Calculations with MACE-MPA-0+D3(BJ) in MACE 0.3.16 were carried out for 11 crystals of space group P1 that contain nitrogen, and the resulting mean nearest-neighbour distance, lattice parameter c, density and lattice parameter b are tabulated below.

| crystal | mean nearest-neighbour distance (Å) | c (Å) | density (g/cm³) | b (Å) |
|---|---|---|---|---|
| Y2AlGa2InN6 | 1.990 | 5.9640 | 5.495 | 5.93 |
| AlGa2In3N6 | 1.975 | 5.7970 | 6.256 | 5.79 |
| YAl2Ga2InN6 | 1.949 | 5.7461 | 5.315 | 5.74 |
| Mg3ZnSi4N8 | 1.823 | 6.4065 | 3.571 | 5.27 |
| ZrHf2Si3N8 | 1.797 | 5.7184 | 6.703 | 5.70 |
| SiGe2PbN4O2 | 1.775 | 5.6563 | 5.369 | 5.60 |
| Ti2SiGeN4O2 | 1.751 | 5.6636 | 3.216 | 5.64 |
| SiGe3N4O2 | 1.740 | 5.4467 | 4.149 | 5.43 |
| ZrTiSi2N4O2 | 1.717 | 5.5872 | 3.292 | 5.50 |
| TiSi2GeN4O2 | 1.705 | 5.4504 | 3.350 | 5.42 |
| Si3GeN4O2 | 1.686 | 5.3007 | 3.292 | 5.30 |

Among the crystals listed, the lattice parameter b is largest for Y2AlGa2InN6 at 5.93 Å and smallest for Mg3ZnSi4N8 at 5.27 Å. Where the lattice parameter b is larger, the mean nearest-neighbour distance is usually larger too. ZrTiSi2N4O2 does not follow this tendency. Compared with Mg3ZnSi4N8, it has the larger lattice parameter b (5.50 Å against 5.27 Å), but the smaller mean nearest-neighbour distance (1.717 Å against 1.823 Å). The mean lattice parameter b is 5.82 Å for the 3 crystals that contain indium and 5.48 Å for all others in the table.